The following elastic constant C12, elastic constant C13, volume per atom and maximum zone-centre phonon frequency without LO shift of 7 crystals of space group P-62m come from calculations I ran in UPET 0.3.1 with PET-OMAD-S.

| crystal | C12 (GPa) | C13 (GPa) | volume per atom (Å³) | max. phonon at Γ, no LO shift (cm⁻¹) |
|---|---|---|---|---|
| YGaSn | 61.38 | 47.55 | 22.70 | 185 |
| Cs5NaSe3 | 21.59 | 1.01 | 43.82 | 226 |
| Hf3Ga2Cu4 | 84.44 | 104.88 | 15.32 | 233 |
| Hf3Cu4As2 | 97.50 | 124.68 | 15.10 | 239 |
| Lu3CuTe2S3 | 49.85 | 27.70 | 34.96 | 376 |
| PdPtSi | 201.64 | 175.37 | 14.18 | 381 |
| Re3S3N2 | 331.74 | 90.14 | 12.38 | 513 |

The elastic constant C12 is highest for Re3S3N2 and lowest for Cs5NaSe3. If I sort the table by elastic constant C12 in ascending order, the volume per atom column comes out in descending order, with no exception.